## Values of density and mean nearest-neighbour distance for crystals that contain germanium

This table gives calculated density and mean nearest-neighbour distance for 8 crystals that contain germanium. The calculations used TPSS and were run in VASP 6.6.1. The mean atomic mass is not a calculated result but follows directly from the chemical formula.

| crystal | structure | mean atomic mass (u) | density (g/cm³) | mean nearest-neighbour distance (Å) |
|---|---|---|---|---|
| Mg2Ge | antifluorite | 40 | 3.1 | 2.7641 |
| Ca2GeO4 | I4/mmm | 31 | 4.3 | 2.0023 |
| SrGeO3 | cubic perovskite | 42 | 6.1 | 2.0831 |
| Ti2NbGe6 | C222 | 69 | 7.2 | 2.6656 |
| MgGeO3 | Cmcm | 29 | 5.1 | 1.9541 |
| PtIrGe2 | Pmc2_1 | 133 | 13.8 | 2.4863 |
| BaPtGe | P-6m2 | 135 | 8.5 | 2.8382 |
| HfTiGe2O6 | Fm-3m | 47 | 6.2 | 2.1180 |

The largest mean nearest-neighbour distance belongs to BaPtGe (2.8382 Å), the smallest to MgGeO3 (1.9541 Å). A higher mean atomic mass tends to go with a larger mean nearest-neighbour distance, although the relation is not strict. Against this tendency, the mean nearest-neighbour distance of PtIrGe2 is smaller than that of Mg2Ge, 2.4863 Å as opposed to 2.7641 Å, even though PtIrGe2 has the higher mean atomic mass of the two (133 u as opposed to 40 u).